Calculated net spin moments per atom for crystals that contain molybdenum

This log entry collects the net spin moments per atom of 9 crystals that contain molybdenum, calculated at the vdW-DF-cx level in SIESTA. Before these calculations, all crystal structures had been relaxed with rev-vdW-DF2. Unlike the other columns, the mean atomic mass was not obtained from the calculations. It follows from the formula. Calculations of this type leave open whether all these crystals can be made, and a number of them exist only on paper.

| crystal | net moment per atom (μB) | mean atomic mass (u) |
|---|---|---|
| ReMoS4 (P-6m2) | 0.08 | 68.40 |
| WMoBi2Br2 (P-6m2) | 0.10 | 142.93 |
| CrMoTe4 (P-6m2) | 0.34 | 109.72 |
| ReMoTe4 (P-6m2) | 0.02 | 132.09 |
| VMoSe4 (P-6m2) | 0.13 | 77.13 |
| VMoSe2S2 (P3m1) | 0.10 | 61.49 |
| VMoTe4 (P-6m2) | 0.15 | 109.55 |
| VMoSe2S2 (P-6m2) | 0.09 | 61.49 |
| VMoTe2Se2 (P3m1) | 0.14 | 93.34 |

For this set, mean atomic mass shows no obvious dependence on net spin moment per atom. At the top of the range sits CrMoTe4, with a net spin moment per atom of 0.34 μB. ReMoTe4 is at the bottom with 0.02 μB.